The formation energies of crystals of space group P3m1 that contain phosphorus

For 18 crystals of space group P3m1 that contain phosphorus, we calculated the formation energies with PBE, using Quantum ESPRESSO 7.5. The results are collected in the table below. The mean atomic mass needs no calculation beyond the formula of each crystal.

```
crystal      mean atomic mass (u)  formation energy (eV/atom)
In8Sb3As3P2                  98.2                      -0.153
Ga8P3N5                      45.0                      -0.231
In6As5P                      91.2                      -0.223
In8P3N5                      67.6                       0.111
Ga3SbP2                      65.5                      -0.264
Al8P3N5                      23.7                      -0.826
CoNiPBr                      57.1                       0.028
Al2Ga4PN5                    36.2                      -0.600
In6SbAs2P3                   87.8                      -0.184
GaB5PN5                      18.7                      -0.489
Al3In3PN5                    43.9                      -0.391
AlGa5As2P4                   54.1                      -0.266
Al6As5P                      47.3                      -0.506
Al2Ga3In3P8                  53.5                      -0.371
Al3Sb3As5P                   71.0                      -0.061
In3SbPN                      85.2                       0.150
AlInAsP                      61.9                      -0.354
Ga3Sb2P                      80.6                      -0.183
```

As a rule, though not a strict one, the mean atomic mass increases along with the formation energy. One exception is given by In8P3N5 and In6As5P: the formation energy is higher for In8P3N5 (0.111 eV/atom) than for In6As5P (-0.223 eV/atom), while the mean atomic mass is lower for In8P3N5 (67.6 u) than for In6As5P (91.2 u). In the series Al8P3N5 -0.826 eV/atom, Ga8P3N5 -0.231 eV/atom, In8P3N5 0.111 eV/atom, where only one element changes down its group, the formation energy increases step by step. Of the crystals listed, 8 contain aluminium. Their formation energy averages -0.422 eV/atom, against -0.144 eV/atom for the remaining ones. The formation energy is highest for In3SbPN (0.150 eV/atom) and lowest for Al8P3N5 (-0.826 eV/atom).